Table of density, volume per atom and minimum direct gap for crystals of space group C2 that contain tellurium

The table lists the density, volume per atom and minimum direct gap of 10 crystals of space group C2 that contain tellurium, calculated with PBE in VASP 6.6.1. The mean atomic mass is given for reference. It comes from the formula, not from the calculations.

```
crystal,density (g/cm³),mean atomic mass (u),volume per atom (Å³),minimum direct gap (eV)
BiSbTe3,6.611,143,35.85,0.47
GaTlTeSe,6.384,120,31.26,0.51
Ag6TeSCl2,5.917,88,24.64,0.50
K2Hg3Ge2Te8,5.255,123,38.89,0.70
Al2Ag2TeSe3,4.923,79,26.74,1.04
Al2Cu2TeSe3,4.786,68,23.66,0.81
GeTe4C,4.630,99,35.57,0.55
Li2Al2TeSe3,3.544,54,25.32,2.63
Mg2Te3C2O3,3.439,50,24.31,1.24
Si2TeO3,3.203,39,20.03,2.75
```

The minimum direct gap is largest for Si2TeO3, at 2.75 eV, and smallest for BiSbTe3, at 0.47 eV. Crystals with a higher density mostly have a smaller minimum direct gap. Compare Al2Ag2TeSe3 and GeTe4C. The density is 4.923 g/cm³ for Al2Ag2TeSe3 and 4.630 g/cm³ for GeTe4C, and the minimum direct gap is 1.04 eV for Al2Ag2TeSe3 and 0.55 eV for GeTe4C. The crystal with the higher density thus has the larger minimum direct gap, against the tendency.

Some of these crystals exist only on paper, and calculations of this kind do not show which ones can be made.